This table gathers calculated density and volume per atom for 11 crystals of three elements. The calculations were done in VASP 6.6.1 with PBE.

<table>
<tr><th>crystal</th><th>structure</th><th>density (g/cm³)</th><th>volume per atom (Å³)</th></tr>
<tr><td>Na4AlO</td><td>P4/mcc</td><td>1.783</td><td>20.94</td></tr>
<tr><td>K2BO3</td><td>P6/mmm</td><td>1.783</td><td>21.27</td></tr>
<tr><td>Ca2HfI</td><td>P6/mmm</td><td>3.598</td><td>44.49</td></tr>
<tr><td>BeCd2S3</td><td>P-4m2</td><td>3.736</td><td>24.45</td></tr>
<tr><td>Rb2ZrH4</td><td>P4mm</td><td>3.779</td><td>16.71</td></tr>
<tr><td>TiTa2Si3</td><td>P4/mmm</td><td>5.733</td><td>23.85</td></tr>
<tr><td>CaCu3C2</td><td>P6/mmm</td><td>5.959</td><td>11.83</td></tr>
<tr><td>Zn3SnO3</td><td>P1</td><td>6.036</td><td>14.26</td></tr>
<tr><td>MgPd3B3</td><td>Pm-3m</td><td>6.207</td><td>14.37</td></tr>
<tr><td>SiBi2Te5</td><td>P-3m1</td><td>7.023</td><td>32.04</td></tr>
<tr><td>PdWSe3</td><td>cubic perovskite</td><td>7.356</td><td>23.80</td></tr>
</table>

Among the crystals that contain oxygen, 3 in all, the mean density is 3.201 g/cm³, while the remaining crystals average 5.424 g/cm³. For these crystals, the volume per atom and the density seem to vary independently of each other. Dividing the mean atomic mass, in u, by the volume per atom, in Å³, and multiplying by 1.6605 gives the density in g/cm³.